The table below gives the mean nearest-neighbour distance and transverse speed of sound of 18 crystals of four elements, calculated with PET-OMAD-S in UPET.

```
crystal     structure  mean nearest-neighbour distance (Å)  transverse speed of sound (km/s)
Nb2WMoSi8        Cmm2                                 2.62                             4.389
HfTaNbC3         Imm2                                 2.23                             3.626
MgSnTeSe          R3m                                 2.89                             2.065
Ga4SbAsP2          Pm                                 2.41                             2.747
LiMgPtSn        F-43m                                 2.78                             2.122
Cs2AuPBr6      P4/mmm                                 2.81                             1.571
YScAl2N4         C2/m                                 2.11                             4.829
GaAuSnS4          I-4                                 2.34                             1.831
TaNb2V3N6        Amm2                                 2.09                             4.532
In3Ag3SnSb         Pm                                 2.82                             1.191
Na2HfMoO6          R3                                 2.02                             3.283
La6AlInN2       Fm-3m                                 2.75                             2.195
GaCuSeS            Cc                                 2.30                             2.425
YNb2V4Sn6        C222                                 2.81                             3.108
Si3GeSn2N8         Pm                                 1.79                             3.747
HfTi3CN          Amm2                                 2.11                             4.126
ZrHfCN         P4/mmm                                 2.29                             3.968
KNa3Ag8S6          Cm                                 2.59                             1.624
```

On the whole, the transverse speed of sound and the mean nearest-neighbour distance move in opposite directions: a higher transverse speed of sound mostly goes with a smaller mean nearest-neighbour distance. One exception is YNb2V4Sn6. Its transverse speed of sound of 3.108 km/s is higher than the 1.831 km/s of GaAuSnS4, but its mean nearest-neighbour distance, 2.81 Å, is larger than that of GaAuSnS4, 2.34 Å.

The same kind of exception appears for Nb2WMoSi8 and Na2HfMoO6. Of the two, Nb2WMoSi8 has the higher transverse speed of sound, 4.389 km/s against 3.283 km/s, but its mean nearest-neighbour distance is larger: 2.62 Å against 2.02 Å for Na2HfMoO6. Of all entries, Si3GeSn2N8 shows the smallest mean nearest-neighbour distance, 1.79 Å, while MgSnTeSe shows the largest, 2.89 Å.